**Calculated band gap and mean nearest-neighbour distance of crystals of space group Cm that contain arsenic**

Calculations with SIESTA at the AM05 level have now been completed for 9 crystals of space group Cm that contain arsenic, and the table gives their band gap and mean nearest-neighbour distance.

| crystal | band gap (eV) | mean nearest-neighbour distance (Å) |
|---|---|---|
| Bi3As | 0.0 | 2.907 |
| B4SbAs3 | 1.0 | 2.096 |
| Al5AsP4 | 1.4 | 2.386 |
| Ga5AsP4 | 1.5 | 2.378 |
| Ga5In3SbAsP6 | 0.1 | 2.444 |
| In4As2PN | 0.0 | 2.404 |
| In5AsP4 | 0.4 | 2.572 |
| In5As4P | 0.0 | 2.622 |
| GaIn5SbAs5 | 0.0 | 2.613 |

With one element moving down its group, the band gap changes without a single direction: Al5AsP4 1.4 eV, Ga5AsP4 1.5 eV, In5AsP4 0.4 eV. As a rule, a larger mean nearest-neighbour distance goes along with a smaller band gap in this table. For In5AsP4 and In4As2PN, things go the other way: In5AsP4 leads in mean nearest-neighbour distance with 2.572 Å against 2.404 Å, but its band gap is larger, at 0.4 eV compared with 0.0 eV. Although Ga5AsP4 and In4As2PN have nearly the same mean nearest-neighbour distance (2.378 Å and 2.404 Å), their band gaps differ clearly, at 1.5 eV and 0.0 eV. The 5 crystals that contain indium have a mean band gap of 0.1 eV, and the others one of 1.0 eV.

Some of these crystals exist only on paper, and calculations like these do not tell whether all of them can be made.